Here are 9 crystals of space group C222 that contain oxygen. We calculated their lattice parameter c, lattice parameter b and band gap with LDA, using SIESTA 5.4.2.

```
crystal    c (Å)   b (Å)  band gap (eV)
HfSi2O6    5.932   9.706            4.9
Zr2HfTiO8  5.523  10.341            3.0
Hf3VO8     5.494  10.133            0.0
Hf2TiVO8   5.423   9.885            0.0
Ti3VO8     5.286   9.318            0.0
HfTi3O8    5.367   9.750            2.2
ZrSi2O6    5.966   9.796            5.0
ZrHfTi2O8  5.455  10.017            2.2
TiSi2O6    5.784   9.314            4.3
```

Put the lattice parameter c next to the band gap. Mostly, when one goes up, so does the other. Here's an exception. The lattice parameter c of Hf3VO8, 5.494 Å, is larger than the 5.367 Å of HfTi3O8. Even so, the band gap of Hf3VO8 is smaller: 0.0 eV, where HfTi3O8 has 2.2 eV. Take TiSi2O6 5.784 Å, ZrSi2O6 5.966 Å, HfSi2O6 5.932 Å. One element swaps for the next one down the group. The lattice parameter c has no steady trend. For the lattice parameter c, the two ends are ZrSi2O6 at 5.966 Å and Ti3VO8 at 5.286 Å. Split the table. The 3 crystals that contain silicon have a mean lattice parameter c of 5.894 Å. The others have 5.425 Å. These results say nothing about whether the crystals can be made. Some of them have only been proposed on paper.